Electron affinity, ionisation energy and minimum direct gap of films with (11-20) faces

In this table, 10 films with (11-20) faces appear with their electron affinity, ionisation energy and minimum direct gap. None of the numbers were measured. All were calculated with r2SCAN in VASP 6.6.1. For the crystal structures, a prior relaxation with PBE was used.

| crystal | crystal structure | film | electron affinity (eV) | ionisation energy (eV) | minimum direct gap (eV) |
|---|---|---|---|---|---|
| AlBSbAs(11-20) | R3m | 5.8 Å | 4.093 | 4.30 | 0.20 |
| SnPbSeS(11-20) | R3m | 6.4 Å | 3.908 | 4.46 | 0.96 |
| SnPbSe2(11-20) | R-3m | 8.7 Å | 3.621 | 4.73 | 1.19 |
| Al2InSb2As(11-20) | P3m1 | 6.6 Å | 4.721 | 5.17 | 0.53 |
| In5As3P2(11-20) | R3m | 6.5 Å | 4.405 | 5.25 | 1.12 |
| Al4InSb5(11-20) | R3m | 4.5 Å | 3.669 | 5.30 | 1.74 |
| AlGa4As5(11-20) | R3m | 8.1 Å | 3.949 | 5.31 | 1.60 |
| Al2PN(11-20) | R3m | 6.9 Å | 3.729 | 5.50 | 1.78 |
| ZnSiN2(11-20) | R3m | 9.3 Å | 4.121 | 5.57 | 1.45 |
| BaMgC2O6(11-20) | R-3m | 10.2 Å | 2.390 | 6.81 | 4.47 |

The largest minimum direct gap in the table belongs to BaMgC2O6(11-20), at 4.47 eV, and the smallest to AlBSbAs(11-20), at 0.20 eV. Across the table, a higher ionisation energy is mostly found in crystals whose minimum direct gap is larger. Against this tendency, Al4InSb5(11-20) has a larger minimum direct gap than ZnSiN2(11-20) (1.74 eV against 1.45 eV) but a lower ionisation energy (5.30 eV against 5.57 eV). For the crystals that contain arsenic, 4 in number, the mean minimum direct gap is 0.86 eV. The rest come to 1.93 eV.